Minimum direct gap, ionisation energy and electron affinity of films that contain magnesium

I ran LDA calculations in SIESTA 5.4.2 for 8 films that contain magnesium. The table gives their minimum direct gap, ionisation energy and electron affinity. The structures were not relaxed with the method used here. That step was done with PBEsol.

| crystal | crystal structure | film | minimum direct gap (eV) | ionisation energy (eV) | electron affinity (eV) |
|---|---|---|---|---|---|
| Mg3HF5(110) | – | 10 Å, H at the surface | 4.712 | 5.864 | 2.532 |
| Mg5ZnO6(010) | Cmmm | 12.7 Å | 3.620 | 4.622 | 1.905 |
| Mg4TeSe3(010) | Cm | 10.8 Å | 2.568 | 6.205 | 3.638 |
| Mg2TeS(11-20) | P3m1 | 4.3 Å | 2.519 | 5.753 | 3.271 |
| MgV2O6(110) | C2/m | 13.0 Å | 2.181 | 7.660 | 5.513 |
| Mg2Zn3CdO6(10-10) | P31m | 5.0 Å | 1.931 | 5.836 | 3.905 |
| MgSiP2(010) | Pna2_1 | 4.0 Å | 1.674 | 5.913 | 4.288 |
| Mg5Zn10Te9Se6(100) | – | 11 Å, Se at the surface | 1.653 | 5.570 | 3.917 |

Crystals with a larger electron affinity mostly have a smaller minimum direct gap. It is a tendency, not a strict rule. Against this, MgV2O6(110) has a larger electron affinity than Mg5Zn10Te9Se6(100) (5.513 eV against 3.917 eV). Its minimum direct gap, 2.181 eV, is larger than that of Mg5Zn10Te9Se6(100), 1.653 eV.